**Crystals that contain hafnium: formation energy, volume per atom and density**

For 10 crystals that contain hafnium, the formation energy, volume per atom and density were calculated with PBE. The calculations were run in CP2K, and the results are collected in the table. Mean atomic masses are taken from the formulas and are not results of the calculations.

```
crystal       structure  formation energy (eV/atom)  volume per atom (Å³)  mean atomic mass (u)  density (g/cm³)
HfTaSiGe           Pmmm                      −0.304                  17.3                   115            11.04
Hf5Ti5Nb2            Pc                       0.037                  19.7                   110             9.26
ZrHfNb2Se8         P2/m                      −0.679                  22.2                    91             6.79
HfTiSe4           I-4m2                      −1.045                  25.2                    90             5.96
Zr2Hf4P5C            Cm                      −1.272                  17.2                    89             8.53
HfNbWN3            Imm2                      −0.990                  10.9                    83            12.57
Hf3TiN4            Cmmm                      −1.869                  11.1                    80            11.93
Hf4SnO10           C2/m                      −3.062                  11.0                    66            10.01
Zr3Hf2Ti3Si8       Pmm2                      −0.510                  16.9                    62             6.12
HfSnO4             Cmmm                      −2.506                  12.7                    60             7.86
```

Among the listed crystals, the volume per atom is largest for HfTiSe4, at 25.2 Å³, and smallest for HfNbWN3, at 10.9 Å³. Volume per atom and density tend to run in opposite directions: where the volume per atom is larger, the density is mostly lower. An exception is found for HfTaSiGe and HfSnO4: the volume per atom of HfTaSiGe is larger (17.3 Å³ against 12.7 Å³), yet its density is higher (11.04 g/cm³ against 7.86 g/cm³). HfTaSiGe is denser than HfSnO4 even though its volume per atom is larger. This is because its atoms are heavier on average, with a mean atomic mass of 115 u against 60 u. Since density is the mean atomic mass divided by the volume per atom, the heavier atoms outweigh the larger volume. Calculations of this kind do not show whether all of these crystals can be made. Some of them exist only on paper.